# Crystals that contain oxygen: degree of spin polarisation near the Fermi level and formation energy

For 7 crystals that contain oxygen, the degree of spin polarisation near the Fermi level and formation energy given below were calculated with rVV10 using VASP 6.6.1. The column for mean atomic mass reflects the formula alone, not the calculations.

```
crystal           degree of spin polarisation (%)  mean atomic mass (u)  formation energy (eV/atom)
Cu3GeO4 (Cm)                                    3                  40.9                       −0.74
CdCu2SnO4 (P4mm)                                8                  52.8                       −0.81
HfCuGe2O5 (P3m1)                               19                  51.9                       −1.72
FeClO (Pmmn)                                   45                  35.8                       −1.09
ZnFeO2 (P4mm)                                  60                  38.3                       −1.02
TiCrCl2O2 (Pmm2)                               99                  33.8                       −2.13
TiCrBr2O2 (Pmm2)                              100                  48.6                       −1.99
```

The formation energy broadly runs against the degree of spin polarisation near the Fermi level: crystals whose degree of spin polarisation near the Fermi level is higher mostly have a lower formation energy. The tendency does not hold for ZnFeO2 and HfCuGe2O5: the degree of spin polarisation near the Fermi level of ZnFeO2 is higher (60 % against 19 %), while its formation energy is higher (−1.02 eV/atom against −1.72 eV/atom). The degree of spin polarisation near the Fermi level ranges from 3 % for Cu3GeO4 to 100 % for TiCrBr2O2. Whether each of these crystals can be made is not shown by such calculations. Some of them exist only on paper.